Calculated electron–phonon coupling constant, density of states near the Fermi level and maximum zone-centre phonon frequency without LO shift of crystals that contain nitrogen

Listed below are the electron–phonon coupling constant, density of states near the Fermi level and maximum zone-centre phonon frequency without LO shift of 7 crystals that contain nitrogen, as calculated with PBEsol in the unnamed code.

```
crystal           electron–phonon coupling λ  DOS within 0.2 eV of the Fermi level (states/eV per atom)  max. phonon at Γ, no LO shift (cm⁻¹)
Ti2VCN2 (I4/mmm)                       0.631                                                      0.398                                   696
TaNbCN (P-6m2)                         0.451                                                      0.495                                   693
TiVMo2N4 (P3m1)                        0.678                                                      0.512                                   637
ZrHf3CN3 (Amm2)                        0.524                                                      0.261                                   636
Ti4CN3 (Pm-3m)                         0.528                                                      0.364                                   624
HfNbN (P4/nmm)                         0.510                                                      0.471                                   549
Zr3HfN4 (I4/mmm)                       0.684                                                      0.308                                   511
```

At the top end of the electron–phonon coupling constant range stands Zr3HfN4 with 0.684. The bottom end is TaNbCN with 0.451. Sorting the entries by electron–phonon coupling constant does not put them in any recognisable order of maximum zone-centre phonon frequency without LO shift. Of the entries, 4 contain carbon. Their mean electron–phonon coupling constant is 0.533, while the remaining crystals average 0.624.